Calculated volume per atom and formation energy for crystals of three elements

For 11 crystals of three elements, the volume per atom and formation energy were calculated with rSCAN, using VASP. The results are given in the following table.

```
crystal,volume per atom (Å³),formation energy (eV/atom)
ZrSiC2 (R3m),13.3,-0.097
HfIn3N4 (Pm-3m),12.7,-0.303
Ta2IrW (Heusler),16.4,-0.347
TaSi2B (P3m1),13.7,0.096
Rb2CO3 (P6_3/mcm),17.1,-1.831
MgScAu2 (Heusler),18.4,-0.788
TiAl10W (P312),15.5,-0.195
Hg3SeS2 (P3m1),27.3,-0.216
YZn2Cu (Heusler),16.9,-0.224
In7Au4Pd (P-43m),23.0,-0.245
BaTiO3 (P4mm),13.0,-3.422
```

The highest formation energy in the table is that of TaSi2B, at 0.096 eV/atom, and the lowest is that of BaTiO3, at -3.422 eV/atom. The formation energy does not follow the volume per atom in any evident way here.